# Densities of states near the Fermi level of crystals of space group P-6m2 that contain selenium, as calculated

For 6 crystals of space group P-6m2 that contain selenium we calculated the densities of states near the Fermi level with PBE+D3(BJ) in Quantum ESPRESSO, and the table collects the results. We didn't compute the mean atomic mass. It is set by the formula of each crystal.

```
crystal   mean atomic mass (u)  DOS within 0.2 eV of the Fermi level (states/eV per atom)
NaGaSeS                     51                                                       0.47
GaCuSeS                     61                                                       0.42
LiGaSeS                     47                                                       0.40
GaAgSeS                     72                                                       0.39
GaAuSeS                     94                                                       0.35
GaHgTeSe                   119                                                       0.29
```

If you scan the density of states near the Fermi level column, the top value belongs to NaGaSeS with 0.47 states/eV per atom and the bottom value to GaHgTeSe with 0.29 states/eV per atom. As a rough pattern, crystals with a higher density of states near the Fermi level tend to have a lower mean atomic mass, though not every pair follows it. Not every pair fits. For NaGaSeS the density of states near the Fermi level is 0.47 states/eV per atom and for LiGaSeS it is 0.40 states/eV per atom, so NaGaSeS is ahead there. Its mean atomic mass, however, is higher: 51 u for NaGaSeS, 47 u for LiGaSeS. Going down a group gives a clean trend here: GaCuSeS 0.42 states/eV per atom, GaAgSeS 0.39 states/eV per atom, GaAuSeS 0.35 states/eV per atom. The density of states near the Fermi level goes down each time.

These results say nothing about whether every crystal here can be made. Some are known only on paper.